## Crystals that contain cadmium: mean nearest-neighbour distance, elastic constant C11 and elastic constant C44

Listed below are 14 crystals that contain cadmium with their mean nearest-neighbour distance, elastic constant C11 and elastic constant C44, as obtained from PET-OMat-S calculations in UPET.

| crystal | structure | mean nearest-neighbour distance (Å) | C11 (GPa) | C44 (GPa) |
|---|---|---|---|---|
| CaCd | CsCl type | 3.34 | 40 | 24.41 |
| ZrCdBi2 | R-3m | 3.25 | 57 | 1.22 |
| ZrCd2 | cubic Laves | 3.01 | 143 | 38.95 |
| MnCdTe2 | P-3m1 | 2.95 | 65 | 6.72 |
| CaCdPd2 | Heusler | 2.94 | 65 | 38.40 |
| Cd7Pd3 | Im-3m | 2.80 | 79 | 3.41 |
| CdSnP2 | I-42d | 2.56 | 81 | 40.75 |
| MgCd2HgS4 | I-42m | 2.51 | 66 | 25.77 |
| SrCd3O4 | Pm-3m | 2.45 | 175 | 48.73 |
| Zn4Cd4SeS7 | P3m1 | 2.44 | 85 | 19.79 |
| YCd4BiO4 | P4/mmm | 2.36 | 106 | 27.75 |
| YCd4SbO4 | P4/mmm | 2.35 | 118 | 29.95 |
| V2CdC2 | P4mm | 2.04 | 178 | 1.43 |
| MgCdCu2O4 | R3m | 2.00 | 160 | 16.61 |

Crystals with a larger mean nearest-neighbour distance tend to have a lower elastic constant C11. The tendency does not hold in every case. Compare ZrCd2 and MgCd2HgS4: the former has the larger mean nearest-neighbour distance (3.01 Å against 2.51 Å), but its elastic constant C11 is higher (143 GPa against 66 GPa).

Although SrCd3O4 and Zn4Cd4SeS7 are close in mean nearest-neighbour distance, at 2.45 Å and 2.44 Å, they differ clearly in elastic constant C11, at 175 GPa and 85 GPa. The largest mean nearest-neighbour distance in the table belongs to CaCd (3.34 Å), the smallest mean nearest-neighbour distance to MgCdCu2O4 (2.00 Å).